For 6 point defects in crystals that contain aluminium, the distance to the site's neighbours, density of states near the Fermi level and change in volume per atom given below were calculated with LDA using GPAW.

```
crystal   crystal structure    defect  mean distance to neighbours (Å)  DOS within 0.4 eV of the Fermi level (states/eV per atom)  change in volume (%)
Al2Cu                I4/mcm    25% Pt                            2.557                                                       0.33                 3.125
Mg5Al3                   C2    20% Cd                            2.995                                                       0.40                −1.207
Hf2Al3Au               R-3m    25% Zr                            3.095                                                       0.64                 0.491
LiAlPI                  R3m  14.3% Zn                            2.319                                                       0.20                 1.063
Al3InC3               P-6m2  16.7% Sn                            2.136                                                       0.21                 3.804
Ti4AlRu5             P4/mmm    25% Hf                            2.860                                                       0.30                 3.505
```

Hf2Al3Au with 25% Zr has the largest distance to the site's neighbours in the table, at 3.095 Å, and Al3InC3 with 16.7% Sn the smallest, at 2.136 Å. In most cases the density of states near the Fermi level is higher where the distance to the site's neighbours is larger. The tendency does not hold for LiAlPI with 14.3% Zn and Al3InC3 with 16.7% Sn: the distance to the site's neighbours of LiAlPI with 14.3% Zn is larger (2.319 Å against 2.136 Å), while its density of states near the Fermi level is lower (0.20 states/eV per atom against 0.21 states/eV per atom).